## Bulk modulus, density and elastic constant C11 calculated for crystals that contain ruthenium

We calculated the bulk modulus, density and elastic constant C11 of 16 crystals that contain ruthenium with PET-OMat-S in UPET. The table gives the values.

| crystal | structure | bulk modulus (GPa) | density (g/cm³) | C11 (GPa) |
|---|---|---|---|---|
| TiNb3Al4Ru8 | R-3m | 219 | 8.8 | 358.26 |
| NbRu3 | Cu3Au type | 250 | 11.1 | 347.55 |
| NbRu2 | cubic Laves | 249 | 10.4 | 331.27 |
| Al4CoRh2Ru | P4mm | 186 | 7.5 | 311.13 |
| Ba2TaRuO6 | Fm-3m | 162 | 7.9 | 274.99 |
| MnRu3Ge4 | R3 | 147 | 9.3 | 260.96 |
| YAl8Ru4 | I4/mmm | 135 | 5.7 | 251.86 |
| CuRu | CsCl type | 210 | 10.6 | 229.02 |
| GdGa8Ru4 | I4/mmm | 128 | 8.8 | 213.79 |
| AlCo2Ru | Heusler | 186 | 8.2 | 205.17 |
| Ru3Sn2 | R-3m | 152 | 10.0 | 199.96 |
| MgRuO3 | R-3 | 148 | 5.4 | 188.80 |
| CaRu4Sb12 | Im-3 | 85 | 7.6 | 155.51 |
| ThRu2Sn2 | I4/mmm | 127 | 10.2 | 153.61 |
| Al4Ni2Ru2Mo | P3m1 | 134 | 6.1 | 146.71 |
| CrInCuRu | P4mm | 118 | 8.9 | 128.53 |

- Crystals with a higher bulk modulus mostly had a higher elastic constant C11 as well.
- Against this tendency, AlCo2Ru had a higher bulk modulus than MnRu3Ge4 (186 GPa against 147 GPa) but an elastic constant C11 that was lower (205.17 GPa against 260.96 GPa).
- Another exception was found for CuRu and Ba2TaRuO6. Although the bulk modulus of CuRu was higher (210 GPa, compared with 162 GPa for Ba2TaRuO6), its elastic constant C11 of 229.02 GPa was lower than the 274.99 GPa of Ba2TaRuO6.
- Of the crystals in the table, TiNb3Al4Ru8 had the highest elastic constant C11, at 358.26 GPa, and CrInCuRu the lowest elastic constant C11, at 128.53 GPa.